# Table of films with (001) faces with mean nearest-neighbour distance and surface energy

The table lists mean nearest-neighbour distance and surface energy for 9 films with (001) faces. I calculated all values with PBEsol in GPAW 26.7.0.

| crystal | crystal structure | film | mean nearest-neighbour distance (Å) | surface energy (J/m²) |
|---|---|---|---|---|
| GeC(001) | rock salt | 6.5 Å | 2.15 | 0.96 |
| NiS2(001) | Pa-3 | 8.3 Å | 2.16 | 0.35 |
| CoNiSi2(001) | P2_1 | 8.8 Å | 2.30 | 1.51 |
| Fe2CoPd(001) | Cmcm | 4.0 Å | 2.38 | 2.10 |
| InS(001) | Pnnm | 3.9 Å | 2.52 | 0.19 |
| AlPt(001) | P2_13 | 7.3 Å | 2.53 | 1.63 |
| ScGe(001) | Cmcm | 5.6 Å | 2.66 | 1.48 |
| Ag(001) | fcc | 4.1 Å | 2.83 | 1.15 |
| BaBr2(001) | Pnma | 4.9 Å | 3.18 | 0.14 |

The surface energy does not track the mean nearest-neighbour distance here, as far as I can see. Of all entries, BaBr2(001) has the largest mean nearest-neighbour distance (3.18 Å) and GeC(001) the smallest (2.15 Å).